**Band gap, mean nearest-neighbour distance and layer spacing for sheets that contain tin**

The table lists 14 sheets that contain tin. For each, it gives the band gap, mean nearest-neighbour distance and layer spacing. The values were calculated with LDA in CP2K.

| crystal | form | band gap (eV) | mean nearest-neighbour distance (Å) | layer spacing (Å) |
|---|---|---|---|---|
| Sn2SeS3 | 2 layers | 0.989 | 2.5759 | 5.6763 |
| ZnSn3O4 | 3 layers | 0.705 | 2.0857 | 4.6701 |
| ZnSnTeSe | 2 layers | 0.000 | 2.6500 | 14.8317 |
| CaSnI2F2 | 2 layers | 1.591 | 2.6609 | 8.9047 |
| SnO2 | 5 layers | 1.373 | 2.0807 | 4.1829 |
| TiSn2Se2S4 | 2 layers | 0.000 | 2.4903 | 5.7177 |
| SnSe2 | 4 layers | 0.419 | 2.6968 | 5.8857 |
| SnSeS | 4 layers | 0.572 | 2.6122 | 5.8487 |
| CuSnO2 | 2 layers | 0.000 | 1.9920 | 4.2453 |
| ZrSnSe3S | 2 layers | 0.572 | 2.6020 | 5.9854 |
| SnS2 | turned 180°, S over a deeper S | 1.278 | 2.5527 | 5.6489 |
| SnSb2Te2Se2 | 2 layers | 0.000 | 2.9058 | 13.3262 |
| PbSnS2 | 2 layers | 0.764 | 2.5866 | 5.6352 |
| Ti3SnSe8 | 2 layers | 0.000 | 2.5350 | 5.8916 |

The largest layer spacing belonged to ZnSnTeSe. It came to 14.8317 Å. The smallest belonged to SnO2, at 4.1829 Å. A larger mean nearest-neighbour distance generally went with a larger layer spacing. This was a tendency, not a strict rule. The tendency failed for PbSnS2 and TiSn2Se2S4. PbSnS2 had a larger mean nearest-neighbour distance (2.5866 Å against 2.4903 Å). But its layer spacing of 5.6352 Å was smaller than the 5.7177 Å of TiSn2Se2S4. A similar mean nearest-neighbour distance did not mean a similar layer spacing. ZnSnTeSe and CaSnI2F2 had mean nearest-neighbour distance values of 2.6500 Å and 2.6609 Å, but layer spacing values of 14.8317 Å and 8.9047 Å.